For 13 crystals of four elements, the maximum zone-centre phonon frequency without LO shift, minimum optical phonon frequency, volume per atom and density of states near the Fermi level were calculated with PBEsol, using the unnamed plane-wave code, and are listed below.

```
crystal     structure  max. phonon at Γ, no LO shift (cm⁻¹)  min. optical phonon at Γ (cm⁻¹)  volume per atom (Å³)  DOS within 0.2 eV of the Fermi level (states/eV per atom)
HgSnPb2Te4     P4/mmm                                116.15                            10.80                 31.31                                                       0.28
Cu2HgPbTe4      I-42m                                178.39                            36.10                 30.27                                                       0.30
ScZrGa2Ge2       Amm2                                280.81                           106.68                 17.42                                                       0.38
TaV2MoGe2        P4mm                                322.74                            81.45                 14.60                                                       0.75
TiAlCuRh         P4mm                                327.15                           130.28                 13.64                                                       0.75
Zr2AlRh4Sb       R-3m                                337.25                            55.48                 16.21                                                       0.42
Ti2Mo2SiGe       P4mm                                385.74                           121.14                 15.40                                                       0.68
BaPdS2O          Cmcm                                521.82                           -81.43                 19.52                                                       0.49
HfNbRu2N4        P3m1                                640.05                            31.73                 12.22                                                       0.42
CaNb2PbO6      P4/mmm                                685.71                           -78.01                 12.89                                                       0.33
AlIrBi2O6      P4/mmm                                752.99                          -320.17                 11.54                                                       0.27
Sr2ZrTaO6        I4/m                                777.28                           -49.04                 13.32                                                       0.21
VWCO              R3m                                784.87                           186.43                 10.23                                                       0.52
```

The volume per atom is largest for HgSnPb2Te4, at 31.31 Å³, and smallest for VWCO, at 10.23 Å³. Ordering the crystals by volume per atom shows that the maximum zone-centre phonon frequency without LO shift is generally lower where the volume per atom is larger. BaPdS2O and TaV2MoGe2 depart from this tendency. The volume per atom of BaPdS2O is larger (19.52 Å³ against 14.60 Å³), but its maximum zone-centre phonon frequency without LO shift is higher (521.82 cm⁻¹ against 322.74 cm⁻¹). Ti2Mo2SiGe and TiAlCuRh form another exception. Of the two, Ti2Mo2SiGe has the larger volume per atom, 15.40 Å³ against 13.64 Å³, but its maximum zone-centre phonon frequency without LO shift of 385.74 cm⁻¹ is higher than the 327.15 cm⁻¹ of TiAlCuRh. Splitting the table gives 3 crystals that contain lead, with a mean volume per atom of 24.82 Å³. The other crystals average 14.41 Å³.

Phonon frequencies below zero in this table are imaginary frequencies written with a negative sign. They indicate that this form of the structure is not stable.